Sheets that contain tellurium: calculated band gap and interlayer binding energy

Here we present band gap and interlayer binding energy for 11 sheets that contain tellurium, all calculated with PBE+D3(BJ) in GPAW.

```json
[
  {"crystal": "Bi2Te2S", "form": "parallel, Te over S", "band gap (eV)": 0.56, "binding energy of the two layers (J/m²)": 0.4153},
  {"crystal": "InBiTe2Se", "form": "parallel, Te over In", "band gap (eV)": 0.23, "binding energy of the two layers (J/m²)": 0.3972},
  {"crystal": "NbTeSe", "form": "parallel, Se over a hollow", "band gap (eV)": 0.00, "binding energy of the two layers (J/m²)": 0.6133},
  {"crystal": "BiSbTe2Se", "form": "turned 180°, Te over Bi", "band gap (eV)": 0.47, "binding energy of the two layers (J/m²)": 0.4066},
  {"crystal": "SnTe2", "form": "parallel, Te over a deeper Te", "band gap (eV)": 0.00, "binding energy of the two layers (J/m²)": 0.4667},
  {"crystal": "Pt2TeS", "form": "turned 180°, S over Te", "band gap (eV)": 0.00, "binding energy of the two layers (J/m²)": 0.6522},
  {"crystal": "PtTeSe", "form": "parallel, Te over Se", "band gap (eV)": 0.37, "binding energy of the two layers (J/m²)": 0.3112},
  {"crystal": "GaInTeSe", "form": "turned 180°, Te over a hollow", "band gap (eV)": 1.01, "binding energy of the two layers (J/m²)": 0.3087},
  {"crystal": "BiSbTe3", "form": "parallel, Te over Sb", "band gap (eV)": 0.55, "binding energy of the two layers (J/m²)": 0.3853},
  {"crystal": "Al2TeSe", "form": "parallel, Se over Al", "band gap (eV)": 1.34, "binding energy of the two layers (J/m²)": 0.2793},
  {"crystal": "SnTeSe", "form": "parallel, Te over Te", "band gap (eV)": 0.00, "binding energy of the two layers (J/m²)": 0.4035}
]
```

Crystals with a larger band gap tend to have a lower interlayer binding energy. Compare Bi2Te2S and InBiTe2Se: the band gap is larger for Bi2Te2S (0.56 eV against 0.23 eV), while the interlayer binding energy of Bi2Te2S is higher (0.4153 J/m² against 0.3972 J/m²).